# Films with (010) faces and their computed ionisation energy, band gap and electron affinity

The ionisation energy, band gap and electron affinity shown in the table for 19 films with (010) faces are not measured but computed, using PBE as implemented in CP2K 2026.2. Before these calculations, the crystal structures had been relaxed with a different method, namely PBEsol.

| crystal | crystal structure | film | ionisation energy (eV) | band gap (eV) | electron affinity (eV) |
|---|---|---|---|---|---|
| Ag2O3(010) | Fdd2 | 9.6 Å | 6.8 | 0.2 | 6.67 |
| Al3As2P(010) | Cc | 6.0 Å | 5.4 | 0.2 | 5.26 |
| YIn2Cu3O6(010) | C2/m | 15.2 Å | 4.5 | 0.8 | 3.77 |
| Si2Ge3C(010) | Cm | 3.6 Å | 5.0 | 0.8 | 4.25 |
| YSc2In2N5(010) | Immm | 7.0 Å | 4.0 | 0.8 | 3.15 |
| Al2GaAsP2(010) | Imm2 | 17.6 Å | 5.4 | 1.0 | 4.40 |
| Ga2AsN(010) | Cm | 5.3 Å | 5.3 | 1.2 | 4.10 |
| MgZnCdO3(010) | Cm | 10.0 Å | 5.6 | 1.3 | 4.36 |
| Ge5Te3S2(010) | Cm | 4.0 Å | 4.9 | 1.4 | 3.43 |
| Si2Ge3Sn(010) | Cm | 6.1 Å, H-capped | 4.4 | 1.5 | 2.96 |
| SiGe(010) | Imm2 | 5.9 Å, H-capped | 4.7 | 1.5 | 3.25 |
| AlGa2AsP2(010) | Imm2 | 3.9 Å | 5.6 | 1.9 | 3.67 |
| TiO2(010) | P2_1/c | 9.7 Å | 4.1 | 1.9 | 2.19 |
| AlBN2(010) | Cm | 6.7 Å | 4.8 | 2.1 | 2.72 |
| Zn2SO(010) | Cm | 5.2 Å | 6.2 | 2.2 | 3.94 |
| NaLiH4N2(010) | Fdd2 | 6.3 Å | 3.8 | 2.3 | 1.49 |
| CaC2(010) | C2/c | 4.1 Å | 5.9 | 3.4 | 2.49 |
| Sc2TiSiO7(010) | Cm | 13.0 Å | 6.2 | 3.8 | 2.43 |
| ScTaO4(010) | P2/c | 11.4 Å | 7.0 | 4.0 | 2.97 |

The two ends of the table in electron affinity are Ag2O3(010), with 6.67 eV, and NaLiH4N2(010), with 1.49 eV, the former having the largest electron affinity and the latter the smallest electron affinity. Crystals with a larger electron affinity tend to have a smaller band gap, although this is a tendency rather than a strict rule.

Compare Zn2SO(010) with YSc2In2N5(010): Zn2SO(010) has the larger electron affinity, 3.94 eV against 3.15 eV, while its band gap of 2.2 eV is larger than the 0.8 eV of YSc2In2N5(010). ScTaO4(010) and TiO2(010) also do not follow the pattern, since ScTaO4(010) has the larger electron affinity of the two, 2.97 eV to 2.19 eV, while its band gap of 4.0 eV is larger than the 1.9 eV of TiO2(010). The 3 crystals that contain phosphorus have a mean electron affinity of 4.44 eV, compared with 3.39 eV for the remaining ones. Although Si2Ge3Sn(010) and ScTaO4(010) hardly differ in electron affinity (2.96 eV and 2.97 eV), they are clearly apart in band gap, the values being 1.5 eV for Si2Ge3Sn(010) and 4.0 eV for ScTaO4(010).